This table gathers 11 tellurium-doped crystals and gives the change in volume per atom and gap between filled and empty levels of each, as rev-vdW-DF2 predicts them in VASP 6.6.1.

| crystal | crystal structure | defect | change in volume (%) | gap between filled and empty levels (eV) |
|---|---|---|---|---|
| GeS | Pnma | Te-doped, cell of 32 atoms | 2.8 | 1.1 |
| SnS2 | CdI2 type | Te-doped, cell of 27 atoms | 2.8 | 0.9 |
| Mo2SeS3 | P2_1/m | Te-doped, cell of 24 atoms | 2.0 | 0.7 |
| HgSe | P3_221 | Te-doped, cell of 24 atoms | 1.7 | 0.6 |
| Sn2SeS3 | P3m1 | Te-doped, cell of 36 atoms | 2.0 | 0.5 |
| Ga3InSe4 | P3m1 | Te-doped, cell of 32 atoms | 1.5 | 0.4 |
| TiS3 | P2_1/m | Te-doped, cell of 32 atoms | 2.2 | 0.3 |
| CrWSe4 | P-6m2 | Te-doped, cell of 24 atoms | 1.7 | 0.3 |
| BiSI | Pnma | Te-doped, cell of 24 atoms | -1.0 | 0.2 |
| SbI3 | R-3 | Te-doped, cell of 32 atoms | -1.0 | 0.1 |
| As5P | Aem2 | Te-doped, cell of 36 atoms | 0.7 | 0.0 |

Crystals with a larger gap between filled and empty levels mostly have a larger change in volume per atom as well. The trend does not hold for Te-doped HgSe and Te-doped TiS3. The gap between filled and empty levels of Te-doped HgSe (0.6 eV) exceeds that of Te-doped TiS3 (0.3 eV), while the change in volume per atom of Te-doped HgSe (1.7 %) is smaller than the 2.2 % of Te-doped TiS3.